**Calculation of net spin moment per atom, work function and density of states near the Fermi level for films that contain cobalt**

Calculated values of the net spin moment per atom, work function and density of states near the Fermi level are reported here for 9 films that contain cobalt. All calculations were carried out in SIESTA at the vdW-DF2 level. Relaxation of the crystal structures was carried out earlier with PBEsol.

```
crystal          crystal structure                     film  net moment per atom (μB)  work function (eV)  DOS within 0.2 eV of the Fermi level (states/eV per atom)
Co2Ni(0001)              CdI2 type                    6.0 Å                     1.334                 5.1                                                      1.351
CoRh(10-10)              NiAs type                    4.5 Å                     1.266                 5.1                                                      1.377
Co2Ni3(0001)                     –  10 Å, Co at the surface                     1.074                 5.0                                                      1.356
Fe2CoNi(110)                  Pmmm                    8.1 Å                     1.879                 4.8                                                      1.048
MnCo2Si(110)               Heusler                    7.9 Å                     1.126                 4.7                                                      0.670
CoNiPd(11-20)                 P3m1                    5.2 Å                     0.966                 4.5                                                      1.157
Co4Ni(100)                    C2/m                    3.5 Å                     1.533                 4.5                                                      1.307
Mn2CoPd(110)                P4/mmm                    8.3 Å                     2.283                 4.5                                                      0.865
Co3Ni2Ru(11-20)               P3m1                    7.6 Å                     1.075                 4.3                                                      1.391
```

In this set, the density of states near the Fermi level and the work function appear to be unrelated.